The table lists the elastic constant C33, lattice parameter a and longitudinal speed of sound of 10 crystals of space group I-4m2 that contain selenium, all calculated with PET-OMat-S+D3(BJ) in UPET 0.3.1.

| crystal | C33 (GPa) | a (Å) | longitudinal speed of sound (km/s) |
|---|---|---|---|
| Zn5Te3Se2 | 71 | 4.196 | 3.890 |
| Hg5TeSe4 | 55 | 4.429 | 2.848 |
| ZnHg2Se3 | 66 | 4.217 | 3.211 |
| Cd5TeSe4 | 57 | 4.392 | 3.435 |
| Zn3TeSe2 | 75 | 4.114 | 4.054 |
| Mg3TeSe2 | 52 | 4.312 | 4.189 |
| MgZn2Te2Se | 66 | 4.263 | 3.842 |
| Mg5TeSe4 | 55 | 4.265 | 4.321 |
| Zn2HgTe2Se | 66 | 4.303 | 3.402 |
| Zn2CdTe2Se | 68 | 4.291 | 3.708 |

As the elastic constant C33 grows, the lattice parameter a tends to fall, though not in every case. Zn2HgTe2Se and Mg5TeSe4 go against this tendency. Zn2HgTe2Se has the higher elastic constant C33 (66 GPa against 55 GPa), yet its lattice parameter a, 4.303 Å, is larger than that of Mg5TeSe4, 4.265 Å.

Averaged over the 6 crystals that contain zinc, the lattice parameter a is 4.231 Å. The remaining crystals average 4.349 Å. At the top of the lattice parameter a range stands Hg5TeSe4 with 4.429 Å. At the bottom stands Zn3TeSe2 with 4.114 Å.